Using G0W0@PBE calculations run in VASP, the minimum direct gaps were determined for 12 crystals of two elements. The results are shown below. The crystal structures used here had been relaxed beforehand with PBE+D3(BJ). Unlike the other columns, the mean atomic mass does not come from the calculations. It is fixed by the formula of each crystal.

```json
[
  {"crystal": "CdS", "structure": "zinc blende", "mean atomic mass (u)": 72.23, "minimum direct gap (eV)": 1.9},
  {"crystal": "GeC", "structure": "zinc blende", "mean atomic mass (u)": 42.32, "minimum direct gap (eV)": 4.3},
  {"crystal": "ScCl3", "structure": "R-3", "mean atomic mass (u)": 37.83, "minimum direct gap (eV)": 6.7},
  {"crystal": "SiSe2", "structure": "Ibam", "mean atomic mass (u)": 62.01, "minimum direct gap (eV)": 3.1},
  {"crystal": "SnS2", "structure": "Fd-3m", "mean atomic mass (u)": 60.94, "minimum direct gap (eV)": 2.0},
  {"crystal": "AuI", "structure": "P4_2/ncm", "mean atomic mass (u)": 161.94, "minimum direct gap (eV)": 2.5},
  {"crystal": "GeS2", "structure": "P4_2/nmc", "mean atomic mass (u)": 45.58, "minimum direct gap (eV)": 2.4},
  {"crystal": "SiS2", "structure": "Ibam", "mean atomic mass (u)": 30.74, "minimum direct gap (eV)": 4.9},
  {"crystal": "GeC", "structure": "wurtzite", "mean atomic mass (u)": 42.32, "minimum direct gap (eV)": 3.9},
  {"crystal": "HfS3", "structure": "P2_1/m", "mean atomic mass (u)": 68.67, "minimum direct gap (eV)": 2.0},
  {"crystal": "CdS", "structure": "wurtzite", "mean atomic mass (u)": 72.23, "minimum direct gap (eV)": 2.0},
  {"crystal": "CdCl2", "structure": "P-4m2", "mean atomic mass (u)": 61.10, "minimum direct gap (eV)": 5.0}
]
```

Of the crystals listed, ScCl3 has the largest minimum direct gap (6.7 eV), while the smallest minimum direct gap belongs to CdS (zinc blende) (1.9 eV). On the whole, the minimum direct gap runs against the mean atomic mass, with crystals of higher mean atomic mass mostly showing a smaller minimum direct gap.

The trend does not hold for every pair. For AuI the mean atomic mass is 161.94 u, higher than the 60.94 u of SnS2, but the minimum direct gap of AuI is 2.5 eV, which is larger than the 2.0 eV found for SnS2. CdCl2 and GeC (wurtzite) also go against the tendency. Although the mean atomic mass of CdCl2 is higher (61.10 u compared with 42.32 u for GeC (wurtzite)), its minimum direct gap of 5.0 eV is larger than the 3.9 eV found for GeC (wurtzite).